# Crystals of space group I-42m and their elastic constant C13 and longitudinal speed of sound

The following table collects calculated values of the elastic constant C13 and longitudinal speed of sound for 21 crystals of space group I-42m. Each value was obtained with PET-MAD-S 1.6, as implemented in UPET 0.3.1.

| crystal | C13 (GPa) | longitudinal speed of sound (km/s) |
|---|---|---|
| TiTl2CdTe4 | 14 | 2.35 |
| TiCu2HgTe4 | 47 | 3.29 |
| Ca2InAgSe4 | 37 | 3.31 |
| MgCd2HgSe4 | 41 | 3.49 |
| TiAg4S4 | 33 | 3.53 |
| Cu2AgSbSe4 | 52 | 3.71 |
| Zn4Te3Se | 39 | 3.86 |
| Cu2HgSiSe4 | 52 | 3.95 |
| BeAg2PbS4 | 49 | 3.99 |
| Cu2AgPSe4 | 50 | 4.00 |
| Al4Bi2SbP | 40 | 4.33 |
| NaCu2SbS4 | 48 | 4.52 |
| GaCd2CuS4 | 61 | 4.59 |
| Al4GeSb2Se | 41 | 4.95 |
| Zn2AlAgS4 | 60 | 5.11 |
| Mg2GaAgS4 | 52 | 5.13 |
| Be2InCuS4 | 68 | 5.98 |
| Si7Pb | 54 | 6.00 |
| YAlIn2N4 | 125 | 6.08 |
| Si7Ge | 58 | 7.58 |
| Si7C | 73 | 8.97 |

The table shows a tendency for the longitudinal speed of sound to grow as the elastic constant C13 grows. Cu2AgSbSe4 and Al4GeSb2Se run against this tendency. Cu2AgSbSe4 has the higher elastic constant C13 (52 GPa against 41 GPa), yet its longitudinal speed of sound is lower (3.71 km/s against 4.95 km/s). Averaged over the 3 crystals that contain indium, the elastic constant C13 is 77 GPa. The remaining crystals average 48 GPa.